We calculated the band gaps of 6 crystals of space group R3m that contain chlorine. The method was LDA, and the program was Quantum ESPRESSO. The crystal structures were relaxed beforehand with PBEsol. Note one point about the mean atomic mass. It is taken from the formula, not calculated.

\begin{tabular}{lrr}
\hline
crystal & mean atomic mass (u) & band gap (eV) \\
\hline
Rb2SeI3Cl3 & 81.88 & 1.21 \\
Cs2TeBr3Cl3 & 82.16 & 2.17 \\
Cd2PCl & 72.81 & 0.00 \\
Na2TeBr3Cl3 & 57.74 & 1.97 \\
K2TeBr3Cl3 & 61.32 & 2.01 \\
Rb2TeBr3Cl3 & 71.62 & 2.08 \\
\hline
\end{tabular}

The band gap does not follow the mean atomic mass in any clear way here.